This section turns to 14 crystals of four elements, whose density, minimum direct gap, formation energy and volume per atom were computed with r2SCAN+rVV10 as implemented in VASP 6.6.1 and are listed in the table that follows.

| crystal | structure | density (g/cm³) | minimum direct gap (eV) | formation energy (eV/atom) | volume per atom (Å³) |
|---|---|---|---|---|---|
| NbPb2BiO6 | Pmm2 | 8.14 | 1.793 | −1.86 | 16.57 |
| Ba2ZnWO6 | Fm-3m | 7.74 | 3.416 | −2.79 | 13.30 |
| GeSnPb2F8 | P4mm | 7.00 | 3.849 | −2.48 | 14.98 |
| NaLiTa2O6 | Amm2 | 6.61 | 3.379 | −2.91 | 12.25 |
| MgCdSn2O4 | P4mm | 6.11 | 1.547 | −1.61 | 14.87 |
| SiPbTeC | R3m | 5.84 | 0.691 | 0.58 | 26.64 |
| HfSn2Se3S3 | Cm | 5.61 | 1.136 | −0.87 | 24.64 |
| MgCdGe2O4 | P4mm | 5.44 | 2.243 | −1.42 | 13.21 |
| ScGeSbSe4 | R3m | 5.25 | 0.329 | −0.82 | 25.09 |
| TiSn2Se4S2 | P-3m1 | 5.10 | 0.379 | −0.76 | 24.08 |
| LaYAl2O6 | P-3m1 | 5.01 | 4.365 | −3.52 | 12.52 |
| MgGe2SnO5 | P3m1 | 4.63 | 0.573 | −1.52 | 14.68 |
| GaB2PN2 | I-4m2 | 4.33 | 1.160 | −0.45 | 9.60 |
| LiMgBO3 | C2/c | 2.81 | 5.537 | −2.70 | 8.85 |

As a rough tendency, rather than a strict rule, the formation energy is lower for those crystals whose minimum direct gap is larger. The comparison between SiPbTeC and ScGeSbSe4 does not fit this picture. The minimum direct gap of SiPbTeC is 0.691 eV, larger than the 0.329 eV of ScGeSbSe4, but the formation energy of SiPbTeC is higher, at 0.58 eV/atom compared with −0.82 eV/atom. Likewise, GaB2PN2 has a larger minimum direct gap than MgGe2SnO5, with 1.160 eV as opposed to 0.573 eV, but its formation energy is higher: −0.45 eV/atom for GaB2PN2 and −1.52 eV/atom for MgGe2SnO5. Taken as a group, the 3 crystals that contain selenium show a mean minimum direct gap of 0.615 eV, compared with 2.596 eV for the others.

Calculations like these leave open whether all of the crystals can be produced, and a number of them have so far existed only on paper.